This table holds calculated volume per atom and density for 15 crystals of space group Cm. The calculations used SCAN and were run in VASP 6.6.1. The mean atomic mass needs no calculation. It is fixed by the formula.

```
crystal      volume per atom (Å³)  mean atomic mass (u)  density (g/cm³)
NbBiSe4                     27.15                102.96            6.298
Ge2Sn3                      30.18                100.28            5.518
VBiSe4                      25.29                 95.97            6.300
GaIn5As5N                   24.79                 86.04            5.762
WMoSi2Ge2                   14.07                 80.20            9.464
AlIn3SbP3                   26.23                 73.27            4.637
TiWCN                       10.01                 64.43           10.689
Al3Ga2InP6                  21.16                 43.42            3.408
Al3Ga2InP5N                 19.20                 42.01            3.632
Al2InN3                     11.95                 35.13            4.883
Al3Ga2InN6                  11.49                 34.94            5.049
Si9Ge                       20.24                 32.54            2.670
YSc3AlN5                    11.59                 32.08            4.596
KPTeH2O3                    16.29                 30.96            3.156
GaAl3N4                     10.61                 25.84            4.043
```

For Ge2Sn3 the volume per atom is 30.18 Å³, the largest value here. For TiWCN it is 10.01 Å³, the smallest value. Where the mean atomic mass is higher, the volume per atom is mostly larger too. An exception: TiWCN has a higher mean atomic mass than KPTeH2O3 (64.43 u against 30.96 u), yet its volume per atom of 10.01 Å³ is smaller than the 16.29 Å³ of KPTeH2O3. The mean volume per atom is 14.23 Å³ for crystals that contain nitrogen, of which there are 7. For the rest it is 22.58 Å³.